## Crystals that contain iridium: densities of states near the Fermi level

Calculated with PBEsol in FLEUR, the densities of states near the Fermi level of 18 crystals that contain iridium are collected in the table below. All calculations start from structures previously relaxed with PBE. The column of mean atomic mass needs no calculation, since it follows from the formula.

| crystal | structure | mean atomic mass (u) | DOS within 0.2 eV of the Fermi level (states/eV per atom) |
|---|---|---|---|
| NiIrSi2 | Pmn2_1 | 76.8 | 0.179 |
| PdIrSi2 | Pmn2_1 | 88.7 | 0.188 |
| Ni2PtIrSi4 | Pm | 77.1 | 0.288 |
| AlPtIr | P3m1 | 138.1 | 0.373 |
| ZrHfIr6B | P4mm | 159.3 | 0.395 |
| ScNbIr6B | F-43m | 144.7 | 0.396 |
| NbIr3 | Cu3Au type | 167.4 | 0.402 |
| TaIrSi2 | Pmn2_1 | 107.3 | 0.403 |
| Al4CuIr | P4/mmm | 60.6 | 0.419 |
| Sr2IrO4 | I4/mmm | 61.6 | 0.549 |
| Li2FeIrO4 | R-3m | 40.7 | 0.634 |
| LiIr | WC type | 99.6 | 0.649 |
| V3Ir | Pm-3n | 86.3 | 0.667 |
| Nb3Ir | Pm-3n | 117.7 | 0.673 |
| ZrIr3 | Cu3Au type | 167.0 | 0.711 |
| Fe2PdIr | P4/mmm | 102.6 | 1.127 |
| CoIr | C2/m | 125.6 | 1.253 |
| PdIr2 | I4/mmm | 163.6 | 1.325 |

Of all entries, PdIr2 shows the highest density of states near the Fermi level and NiIrSi2 the lowest, with 1.325 states/eV per atom and 0.179 states/eV per atom respectively. For these crystals, knowing the density of states near the Fermi level says little about the mean atomic mass. The 4 crystals that contain silicon have a mean density of states near the Fermi level of 0.265 states/eV per atom, the others one of 0.684 states/eV per atom. Consider NbIr3 and TaIrSi2: the densities of states near the Fermi level are nearly equal, 0.402 states/eV per atom and 0.403 states/eV per atom, but the mean atomic masses are 167.4 u and 107.3 u.

Whether every one of these crystals can actually be made is not something these calculations can show. Some of them exist only on paper.